Table of calculated lattice parameter b and lattice parameter a: crystals of space group Immm that contain palladium

This memo collects calculated lattice parameter b and lattice parameter a for 8 crystals of space group Immm that contain palladium. The calculations were run with PET-MAD-S 1.6 in UPET 0.3.1. No calculation was needed for the mean atomic mass, since it follows from the formula.

```
crystal  b (Å)  mean atomic mass (u)   a (Å)
VPd2     3.734                 87.93  2.7416
NbPd2    3.836                101.92  2.8715
AuPd2    3.909                136.60  2.8736
Pd2Mo    3.945                102.93  2.7463
Sr2PdO3  4.002                 54.94  3.5328
Ag2Pd    4.014                107.39  2.8840
Ba2PdO3  4.096                 71.51  3.8503
Ag2PdO2  4.531                 70.83  3.0097
```

In most cases, a larger lattice parameter a goes together with a larger lattice parameter b. One exception: NbPd2 has a larger lattice parameter a than Pd2Mo (2.8715 Å against 2.7463 Å), while the lattice parameter b of NbPd2 is smaller (3.836 Å against 3.945 Å). The 3 crystals that contain oxygen have a mean lattice parameter b of 4.210 Å. For the others, the mean is 3.888 Å.